### Calculated maximum atomic spin moment and density of states near the Fermi level of point defects in crystals that contain niobium

For 6 point defects in crystals that contain niobium, the maximum atomic spin moment and density of states near the Fermi level below were computed with r2SCAN+rVV10 using the unnamed code. The crystal structures were relaxed beforehand with r2SCAN.

```
crystal    crystal structure                                                              defect  max. spin moment of an atom (μB)  DOS within 0.4 eV of the Fermi level (states/eV per atom)
NbV3O8                  Cmmm                                    O interstitial, cell of 25 atoms                              1.25                                                       0.20
Nb2Co9W                  R3m                          Nb vacancy (site 2 of 2), cell of 35 atoms                              1.48                                                       0.69
TaNb2Co3              P4/mmm                                           W-doped, cell of 24 atoms                              1.73                                                       0.50
Hf3NbCo8                 R3m  Co-on-Hf antisite (next to 12 Co, 3 Hf and 1 Nb), cell of 36 atoms                              1.73                                                       0.95
NbCo4Pt                F-43m                                 Pt-on-Co antisite, cell of 24 atoms                              1.86                                                       0.95
Ba2NbFeO6             P4/mmm                                   Cu interstitial, cell of 31 atoms                              3.68                                                       0.17
```

Here density of states near the Fermi level and maximum atomic spin moment vary without a clear connection.